### The outward shift of the neighbours, maximum shift of a host atom and defect formation energy of bromine vacancies

Using UPET, the outward shift of the neighbours, maximum shift of a host atom and defect formation energy of 10 bromine vacancies were calculated with PET-OMat-S. The results are set out in the table below.

| crystal | crystal structure | defect | mean outward shift of neighbours (Å) | max. shift of a host atom (Å) | defect formation energy (eV) |
|---|---|---|---|---|---|
| LiBr | wurtzite | Br vacancy, cell of 35 atoms | 0.4 | 0.4 | 0.463 |
| CuAgBr2 | P-4m2 | Br vacancy, cell of 31 atoms | −1.0 | 1.5 | 1.727 |
| Hg2PBr | R3m | Br vacancy, cell of 27 atoms | 0.4 | 0.6 | 2.001 |
| TiPBr | – | Br vacancy, sheet, cell of 35 atoms | 0.2 | 0.3 | 2.162 |
| CsAlBr4 | Pnma | Br vacancy (site 2 of 3), cell of 23 atoms | −0.2 | 0.9 | 3.264 |
| Cs2BrCl | P4/mmm | Br vacancy, cell of 31 atoms | 0.1 | 0.2 | 3.728 |
| Cs4PBr | R-3m | Br vacancy, cell of 23 atoms | 0.1 | 0.1 | 3.862 |
| Li4BrCl3 | Cmmm | Br vacancy, cell of 31 atoms | −0.1 | 0.1 | 3.890 |
| Li6BrClO2 | P4/mmm | Br vacancy, cell of 39 atoms | 0.0 | 0.1 | 3.914 |
| K5Br2Cl3 | C2/m | Br vacancy, cell of 29 atoms | 0.0 | 0.1 | 4.030 |

Crystals with a higher defect formation energy mostly have a smaller maximum shift of a host atom. Compare the Br vacancy in CsAlBr4 with the Br vacancy in LiBr. The defect formation energy of the Br vacancy in CsAlBr4 is 3.264 eV, that of the Br vacancy in LiBr 0.463 eV, and yet the maximum shift of a host atom of the Br vacancy in CsAlBr4 (0.9 Å) is larger than that of the Br vacancy in LiBr (0.4 Å). Of all the crystals listed, the Br vacancy in K5Br2Cl3 has the highest defect formation energy (4.030 eV) and the Br vacancy in LiBr the lowest (0.463 eV). If we separate the 4 crystals that contain chlorine from the rest, we find a mean defect formation energy of 3.891 eV for them and of 2.247 eV for the others. All defects considered here are neutral. Their energies are given for atoms exchanged with the pure elements.